Calculated Fermi velocity, lattice parameter c and volume per atom of crystals of space group Immm that contain platinum

This table gives calculated Fermi velocity, lattice parameter c and volume per atom for 6 crystals of space group Immm that contain platinum. The calculations used PBE and were run in Quantum ESPRESSO.

| crystal | mean Fermi velocity (×10⁵ m/s) | c (Å) | volume per atom (Å³) |
|---|---|---|---|
| Pd2Pt | 2.730 | 8.3787 | 15.37 |
| Pt2Ir | 3.561 | 8.3295 | 15.21 |
| Mn2Pt | 3.072 | 8.1848 | 14.88 |
| VPt2 | 4.500 | 8.4160 | 14.70 |
| Cu2Pt | 6.284 | 7.9702 | 13.26 |
| Ni2Pt | 2.673 | 7.8449 | 12.61 |

Across the table, the volume per atom is usually larger where the lattice parameter c is larger. The tendency does not hold for VPt2 and Pt2Ir: VPt2 has the larger lattice parameter c of the two, 8.4160 Å against 8.3295 Å, but its volume per atom, 14.70 Å³, is smaller than that of Pt2Ir, 15.21 Å³. Values of the lattice parameter c extend from 8.4160 Å in the case of VPt2 to 7.8449 Å in the case of Ni2Pt.

As is usual for PBE, volumes come out a little above measured values and densities a little below.